The table lists change in volume per atom and distance to the site's neighbours for 8 arsenic-doped crystals that contain tellurium, calculated with PET-OMat-S+D3(BJ) in UPET 0.3.1.

```json
[
  {"crystal": "Cd2TeSe", "crystal structure": "P3m1", "defect": "As-doped, cell of 36 atoms", "change in volume (%)": -1.164, "mean distance to neighbours (Å)": 2.56},
  {"crystal": "Sb4Te3Se3", "crystal structure": "Pm", "defect": "As-doped, cell of 40 atoms", "change in volume (%)": -1.432, "mean distance to neighbours (Å)": 2.97},
  {"crystal": "Bi3Sb3Te8Se", "crystal structure": "Cm", "defect": "As-doped, cell of 30 atoms", "change in volume (%)": -1.358, "mean distance to neighbours (Å)": 2.98},
  {"crystal": "Ga2TeSe", "crystal structure": "P6_3mc", "defect": "As-doped, cell of 32 atoms", "change in volume (%)": -0.703, "mean distance to neighbours (Å)": 2.47},
  {"crystal": "CdTe", "crystal structure": "P3_121", "defect": "As-doped, cell of 24 atoms", "change in volume (%)": -1.866, "mean distance to neighbours (Å)": 2.60},
  {"crystal": "In4TeSe2S", "crystal structure": "P3m1", "defect": "As-doped, cell of 32 atoms", "change in volume (%)": -0.109, "mean distance to neighbours (Å)": 2.62},
  {"crystal": "Bi2Sb2Te3Se3", "crystal structure": "R3m", "defect": "As-doped, cell of 40 atoms", "change in volume (%)": -1.453, "mean distance to neighbours (Å)": 2.76},
  {"crystal": "In2GeTe", "crystal structure": "I-42d", "defect": "As-doped, cell of 32 atoms", "change in volume (%)": 0.171, "mean distance to neighbours (Å)": 2.68}
]
```

The distance to the site's neighbours and the change in volume per atom show no clear relation in this table.